For 9 crystals of space group Pnma, formation energy and band gap as calculated with LDA using VASP. Unlike the other columns, mean atomic mass follows directly from the formula.

| crystal | formation energy (eV/atom) | band gap (eV) | mean atomic mass (u) |
|---|---|---|---|
| CoSi | −0.66 | 0.000 | 43.5 |
| MnCoSi | −0.44 | 0.000 | 47.3 |
| TiNiGe | −0.77 | 0.000 | 59.7 |
| NiGe | −0.39 | 0.000 | 65.7 |
| La2S3 | −2.35 | 0.726 | 74.8 |
| CsPbCl3 | −1.68 | 3.020 | 89.3 |
| CsPbBr3 | −1.56 | 2.619 | 116.0 |
| Bi2Se3 | −0.35 | 0.799 | 131.0 |
| CsPbI3 | −1.34 | 2.262 | 144.2 |

Band gap and mean atomic mass tend to rise together in this table. For CsPbCl3 the band gap is larger than for Bi2Se3 (3.020 eV, 0.799 eV), but the mean atomic mass is lower (89.3 u, 131.0 u). Band gap falls steadily along CsPbCl3 3.020 eV, CsPbBr3 2.619 eV, CsPbI3 2.262 eV, where one element moves down its group. Calculated with LDA, band gaps usually come out smaller than in measurements.